Calculations with PBE in VASP provide the maximum atomic spin moment and density of states near the Fermi level of 14 crystals that contain titanium, which are given in the table below.

```
crystal,structure,max. spin moment of an atom (μB),DOS within 0.2 eV of the Fermi level (states/eV per atom)
TiIn3N4,Pm-3m,0.78,0.32
ZrTi2Cr2N5,R3m,2.31,0.36
LaTiAl2O6,P-3m1,0.89,0.37
BaSrTiRuO6,P4mm,0.49,0.39
KTiS2,R-3m,0.77,0.45
Hf2TiSe6,Immm,0.57,0.53
ZrTi2PbO6,P4/mmm,0.41,0.63
TiMnSb2,P-3m1,3.32,0.74
TiWSn6,C2/m,0.45,0.80
TiFeCoPt,P4mm,2.22,0.92
TiCo4Ge,P-6m2,0.46,1.04
TiAl2Co,R-3m,0.77,1.14
Ti2Co3Ag,R-3m,1.15,1.52
Sm2TiAlO6,R-3,5.29,1.56
```

The highest density of states near the Fermi level is found for Sm2TiAlO6 and the lowest for TiIn3N4. No clear connection between the maximum atomic spin moment and the density of states near the Fermi level can be seen among these crystals. Averaged over the 4 crystals that contain cobalt, the density of states near the Fermi level is 1.16 states/eV per atom. For the remaining crystals the mean is 0.61 states/eV per atom. TiIn3N4 (maximum atomic spin moment 0.78 μB, density of states near the Fermi level 0.32 states/eV per atom) and TiAl2Co (maximum atomic spin moment 0.77 μB, density of states near the Fermi level 1.14 states/eV per atom) agree closely in the first property and differ clearly in the second.

Whether all of these crystals can actually be made is not shown by calculations of this kind, and some of them exist only on paper.